### Calculated defect formation energy and gap between filled and empty levels for point defects in crystals that contain tin

Using ABINIT with PBEsol, we computed the defect formation energy and gap between filled and empty levels of 9 point defects in crystals that contain tin. The results are listed in the table.

```json
[
  {"crystal": "SnSiO4", "crystal structure": "Cmmm", "defect": "O vacancy (3-fold site), cell of 23 atoms", "defect formation energy (eV)": 3.743, "gap between filled and empty levels (eV)": 2.29},
  {"crystal": "SiGe3Sn2N8", "crystal structure": "Cm", "defect": "N vacancy (site 6 of 6), cell of 27 atoms", "defect formation energy (eV)": 1.858, "gap between filled and empty levels (eV)": 0.00},
  {"crystal": "Ge3Sn3N8", "crystal structure": "R3", "defect": "Ge interstitial, cell of 29 atoms", "defect formation energy (eV)": 2.749, "gap between filled and empty levels (eV)": 0.10},
  {"crystal": "Sn3N4", "crystal structure": "P31c", "defect": "N vacancy (site 4 of 4), cell of 27 atoms", "defect formation energy (eV)": 1.497, "gap between filled and empty levels (eV)": 0.00},
  {"crystal": "Si14GeSn", "crystal structure": "P-42m", "defect": "Si vacancy (site 1 of 5), cell of 31 atoms", "defect formation energy (eV)": 3.052, "gap between filled and empty levels (eV)": 0.00},
  {"crystal": "Rb2SnCl6", "crystal structure": "Fm-3m", "defect": "Cl-on-Sn antisite, cell of 36 atoms", "defect formation energy (eV)": 7.164, "gap between filled and empty levels (eV)": 0.48},
  {"crystal": "Si3Sn", "crystal structure": "R3m", "defect": "Sn vacancy, cell of 27 atoms", "defect formation energy (eV)": 2.273, "gap between filled and empty levels (eV)": 0.00},
  {"crystal": "Si7Sn", "crystal structure": "I-42m", "defect": "Sn vacancy, cell of 31 atoms", "defect formation energy (eV)": 2.783, "gap between filled and empty levels (eV)": 0.73},
  {"crystal": "SnS2", "crystal structure": "Fd-3m", "defect": "S-on-Sn antisite, cell of 24 atoms", "defect formation energy (eV)": 3.298, "gap between filled and empty levels (eV)": 0.83}
]
```

I found that a larger gap between filled and empty levels usually went together with a higher defect formation energy. The Ge interstitial in Ge3Sn3N8 and the Si vacancy in Si14GeSn went against this. With 0.10 eV, the Ge interstitial in Ge3Sn3N8 had a larger gap between filled and empty levels than the Si vacancy in Si14GeSn, which had 0.00 eV. Even so, the defect formation energy of the Ge interstitial in Ge3Sn3N8, 2.749 eV, was lower than that of the Si vacancy in Si14GeSn, 3.052 eV. The defects had no charge, and the energies assumed that atoms were exchanged with the pure elements.